Crystals that contain strontium and their computed minimum optical phonon frequency and density

Here is what I got for 11 crystals that contain strontium. The table lists their minimum optical phonon frequency and density, all calculated with PBE in the unnamed plane-wave code.

| crystal | structure | min. optical phonon at Γ (cm⁻¹) | density (g/cm³) |
|---|---|---|---|
| BaSrHfPbO6 | F-43m | -153 | 7.70 |
| Sr2HfTaO6 | P4/mmm | -124 | 7.57 |
| SrGeO3 | R32 | -49 | 5.25 |
| SrF2 | Pnma | 51 | 4.53 |
| Sr2HfRuO6 | I4/m | -45 | 6.95 |
| SrZr2PbO6 | P4mm | -70 | 6.44 |
| SrCaRu2O6 | I-42m | -152 | 5.87 |
| BaSrSi4 | P-3m1 | 81 | 3.81 |
| BaSrHfSnO6 | Pmmm | -76 | 7.14 |
| SrTi2PbO6 | Pmm2 | 74 | 5.81 |
| BaSrO2 | R-3m | 71 | 5.46 |

In general, the density goes down as the minimum optical phonon frequency goes up. Where the minimum optical phonon frequency is higher, the density tends to be lower. One case that doesn't fit is Sr2HfRuO6 compared with SrCaRu2O6. The minimum optical phonon frequency of Sr2HfRuO6 is -45 cm⁻¹ and that of SrCaRu2O6 is -152 cm⁻¹, but the density of Sr2HfRuO6 (6.95 g/cm³) is higher than the 5.87 g/cm³ of SrCaRu2O6. The minimum optical phonon frequency ranges from -153 cm⁻¹ for BaSrHfPbO6 up to 81 cm⁻¹ for BaSrSi4. I should point out the negative entries in the table. They are imaginary phonon frequencies, and they show that the structure is not stable in this form.